**Crystals of four elements and their effective hole mass and minimum direct gap**

We worked through 10 crystals of four elements in GPAW, computing the effective hole mass and minimum direct gap of each with PBE+D3(BJ), and the results went into the table below. All the crystal structures had been relaxed beforehand with PBE, and those were the structures the calculations used.

\begin{tabular}{lrrr}
\hline
crystal & structure & hole mass (mₑ) & minimum direct gap (eV) \\
\hline
Zn2CdHgTe4 & Cm & 0.12 & 0.34 \\
Al2InAsP2 & P3m1 & 0.22 & 0.94 \\
AlGa3AsP3 & Cm & 0.21 & 1.35 \\
MgZn2CdSe4 & P-42m & 0.27 & 1.21 \\
Cd2SeSO8 & Amm2 & 1.72 & 2.29 \\
MgZn2SeS2 & I-4m2 & 0.40 & 1.88 \\
AlGa5As3P3 & Pm & 0.16 & 1.00 \\
Ga3In3As2P4 & Cm & 0.08 & 0.31 \\
Cd6TeSe2S3 & P31m & 0.21 & 0.50 \\
AlGa7As5P3 & Cm & 0.12 & 0.80 \\
\hline
\end{tabular}

Looking down the effective hole mass column, Cd2SeSO8 came out on top with 1.72 mₑ, while Ga3In3As2P4 was at the other end with 0.08 mₑ. When we lined up effective hole mass against minimum direct gap, the crystals with a larger effective hole mass mostly had a larger minimum direct gap too, though not in every case.

Al2InAsP2 and AlGa3AsP3 were among the cases that broke the trend. With 0.22 mₑ, Al2InAsP2 had an effective hole mass that was larger than the 0.21 mₑ of AlGa3AsP3, and still its minimum direct gap of 0.94 eV was smaller than the 1.35 eV of AlGa3AsP3. We grouped together the 3 crystals that contain sulfur. Their effective hole mass averaged 0.78 mₑ, while the other crystals averaged 0.17 mₑ.